### Computed densities of states near the Fermi level for crystals that contain arsenic

The table below lists the densities of states near the Fermi level of 8 crystals that contain arsenic, calculated with WC in Elk. Structural relaxation had been carried out beforehand with r2SCAN, and the resulting structures were used without further change. The mean atomic mass requires no calculation. It is obtained from the formula of each crystal.

```
crystal,structure,DOS within 0.2 eV of the Fermi level (states/eV per atom),mean atomic mass (u)
Ta2AsP,Imm2,0.138,116.9
WAs2,C2/m,0.393,111.2
BaRh2As2,I4/mmm,0.697,98.6
BaRu2As2,I4/mmm,0.365,97.9
BaCaPd4As4,I4/mmm,0.376,90.3
NbMoAs4,Cm,0.489,81.4
Sc2AsTe,R-3m,0.481,73.1
InB2As2P,P3m1,0.086,52.9
```

The highest density of states near the Fermi level in the table belongs to BaRh2As2, at 0.697 states/eV per atom, while the lowest is that of InB2As2P, at 0.086 states/eV per atom. For the crystals considered here, the density of states near the Fermi level and the mean atomic mass vary largely independently of each other.